# Crystals that contain silicon: calculated densities of states near the Fermi level

Using r2SCAN within VASP, we calculated the densities of states near the Fermi level of 12 crystals that contain silicon. The results are collected in the table. The crystal structures were relaxed beforehand with PBEsol. The mean atomic mass is not a computed quantity but follows directly from the chemical formula.

| crystal | DOS within 0.2 eV of the Fermi level (states/eV per atom) | mean atomic mass (u) |
|---|---|---|
| Ir2SiGe (P2_1/m) | 0.479 | 121.29 |
| SiGe2C2 (R3m) | 0.229 | 39.47 |
| CaPd2Si2 (I4/mmm) | 0.484 | 61.82 |
| ZrTi3Si4 (Pmm2) | 0.420 | 43.40 |
| Lu2NiSi3 (P-6m2) | 0.641 | 82.15 |
| Si5C (Imm2) | 0.054 | 25.41 |
| SrSi2 (I4_1/amd) | 0.258 | 47.93 |
| Co2Pd2Si3Ge (Pm) | 0.286 | 60.95 |
| ZrNb3Si2Ge2 (Pmm2) | 0.452 | 71.42 |
| CoNiSiGe (Pmc2_1) | 0.305 | 54.59 |
| TaNiSi2 (P4/mmm) | 0.565 | 73.95 |
| Si4GeSn3 (R3m) | 0.144 | 67.64 |

The density of states near the Fermi level ranges from 0.054 states/eV per atom for Si5C to 0.641 states/eV per atom for Lu2NiSi3. In general, the mean atomic mass is higher where the density of states near the Fermi level is higher, although the relation is not strict. This tendency is not without exceptions. Although ZrTi3Si4 has the higher density of states near the Fermi level (0.420 states/eV per atom against 0.144 states/eV per atom for Si4GeSn3), its mean atomic mass of 43.40 u is lower than that of Si4GeSn3, 67.64 u. The density of states near the Fermi level of Ir2SiGe (0.479 states/eV per atom) is close to that of CaPd2Si2 (0.484 states/eV per atom), whereas their mean atomic mass values, 121.29 u and 61.82 u, are distinctly different.